The table below lists the shear modulus and elastic constant C11 of 15 crystals of space group Pm-3m, all calculated with r2SCAN in VASP.

```
crystal   shear modulus (GPa)  C11 (GPa)
As                      46.59     210.39
YB6                     88.17     479.87
SnPb3Te4                26.94     117.20
Sr3SbN                  41.50     109.15
Sc3InO                  66.27     185.48
Sb                      27.30     153.35
MgSn3S4                 35.08     147.41
AlIn3N4                120.28     309.77
Ca3AsBr3                25.50      89.75
BaB6                   138.83     394.99
Ti3TlN                  14.55     168.73
Ca3GeO                  55.33     141.25
Ba3PbO                  27.13      72.32
Zr3TiN4                164.55     556.57
Sc3InN                  88.15     226.11
```

The shear modulus ranges from 14.55 GPa for Ti3TlN up to 164.55 GPa for Zr3TiN4. If we order the crystals by shear modulus, the elastic constant C11 mostly increases along the list as well.

A case that runs against it is Sr3SbN, whose shear modulus of 41.50 GPa exceeds the 14.55 GPa of Ti3TlN, while its elastic constant C11 of 109.15 GPa is lower than the value for Ti3TlN, 168.73 GPa. With shear moduli of 88.17 GPa and 88.15 GPa, YB6 and Sc3InN are close in shear modulus, but their elastic constants C11 (479.87 GPa and 226.11 GPa) are not.